Density of states near the Fermi level and surface energy for a set of films that contain boron

Below, 19 films that contain boron are listed together with their density of states near the Fermi level and surface energy. All values were obtained from calculations with PBE in VASP 6.6.1.

| crystal | crystal structure | film | DOS within 0.2 eV of the Fermi level (states/eV per atom) | surface energy (J/m²) |
|---|---|---|---|---|
| V3B2(100) | P4/mbm | 8.6 Å | 0.70 | 3.907 |
| VB(001) | Cmcm | 5.9 Å | 0.50 | 3.877 |
| MnCrB8(100) | C2/m | 10.8 Å | 0.20 | 3.735 |
| V2B3(001) | Cmcm | 8.9 Å | 0.45 | 3.620 |
| Ta3B2(100) | P4/mbm | 12.4 Å | 0.49 | 3.327 |
| NbB(001) | Cmcm | 4.8 Å | 0.40 | 3.256 |
| Mn2AlB2(100) | Cmmm | 7.2 Å | 0.56 | 3.114 |
| FeB(010) | Pnma | 7.4 Å | 0.92 | 3.090 |
| TiB(001) | Pnma | 9.1 Å | 0.74 | 3.083 |
| MoB2(11-20) | R-3m | 9.1 Å | 0.44 | 3.013 |
| MnCoB2(100) | Pmn2_1 | 9.1 Å | 0.52 | 2.961 |
| LuRuB4(010) | Pbam | 11.4 Å | 0.27 | 2.892 |
| LaB6(110) | Pm-3m | 8.8 Å | 0.31 | 2.797 |
| CoNiB(110) | Fmmm | 5.4 Å | 1.04 | 2.501 |
| ScNbB2(100) | Pmn2_1 | 4.7 Å | 0.53 | 2.454 |
| CoNiB2(010) | Pmc2_1 | 11.7 Å | 0.54 | 2.248 |
| Be2B(111) | antifluorite | 15.8 Å | 0.32 | 1.860 |
| MgFeB4(11-20) | P6/mmm | 9.0 Å | 0.43 | 1.764 |
| LaNiBN(001) | P4/nmm | 14.9 Å | 0.55 | 0.830 |

Within this set, the density of states near the Fermi level gives no clear indication of the surface energy. The highest density of states near the Fermi level in the table is found for CoNiB(110) (1.04 states/eV per atom), the lowest for MnCrB8(100) (0.20 states/eV per atom).